### Calculated volume per atom and density of crystals of space group R3

The table below lists the volume per atom and density of 8 crystals of space group R3, calculated with CHGNet 0.3.0+D3(BJ) in the chgnet package. The column for mean atomic mass requires no calculation of the kind described above. It is determined by the formula.

| crystal | volume per atom (Å³) | density (g/cm³) | mean atomic mass (u) |
|---|---|---|---|
| Sc3In3WO12 | 12.01 | 6.22 | 45.01 |
| Li2TaSbO6 | 11.13 | 6.16 | 41.26 |
| Li2TaNbO6 | 11.10 | 5.74 | 38.37 |
| Sc3Ga3WO12 | 10.89 | 5.78 | 37.89 |
| Zn2SiSnO6 | 10.04 | 6.18 | 37.35 |
| Li2TaAsO6 | 10.28 | 5.91 | 36.57 |
| Li2TaVO6 | 10.35 | 5.48 | 34.18 |
| Sc3Al3WO12 | 10.35 | 5.00 | 31.14 |

The volume per atom ranges from 10.04 Å³ for Zn2SiSnO6 to 12.01 Å³ for Sc3In3WO12. On the whole, the volume per atom is larger where the mean atomic mass is higher, though the tendency is not strict.

Comparing Zn2SiSnO6 with Sc3Al3WO12 gives a counterexample. The mean atomic mass is higher for Zn2SiSnO6 (37.35 u against 31.14 u), while the volume per atom is smaller (10.04 Å³ against 10.35 Å³). The volume per atom increases monotonically in the series Sc3Al3WO12 10.35 Å³, Sc3Ga3WO12 10.89 Å³, Sc3In3WO12 12.01 Å³, in which one element descends through its group.

These results do not indicate whether every crystal listed can be prepared, and some are purely hypothetical.